Below are 6 crystals of space group Im-3m that contain platinum. Their density and lattice parameter a come from calculations with EAM in LAMMPS. The column with the mean atomic mass needs no calculation. The formula is enough to find it.

| crystal | mean atomic mass (u) | density (g/cm³) | a (Å) |
|---|---|---|---|
| Fe4Co3Pt | 74.41 | 10.83 | 5.673 |
| Fe7Pt | 73.25 | 10.55 | 5.692 |
| Al4NiPt3 | 93.98 | 10.76 | 6.146 |
| Al12CuPt3 | 60.79 | 6.60 | 7.881 |
| Al12Cu3Pt | 44.34 | 4.76 | 7.912 |
| Al7Pt3 | 77.41 | 7.65 | 8.758 |

Crystals with a larger lattice parameter a mostly have a lower density. This is a trend, not a strict rule. Compare Al4NiPt3 with Fe7Pt. The lattice parameter a is larger for Al4NiPt3 (6.146 Å) than for Fe7Pt (5.692 Å). But the density of Al4NiPt3 (10.76 g/cm³) is higher than that of Fe7Pt (10.55 g/cm³). In the table, the lattice parameter a ranges from 5.673 Å for Fe4Co3Pt to 8.758 Å for Al7Pt3. So Al7Pt3 has the largest lattice parameter a and Fe4Co3Pt the smallest lattice parameter a.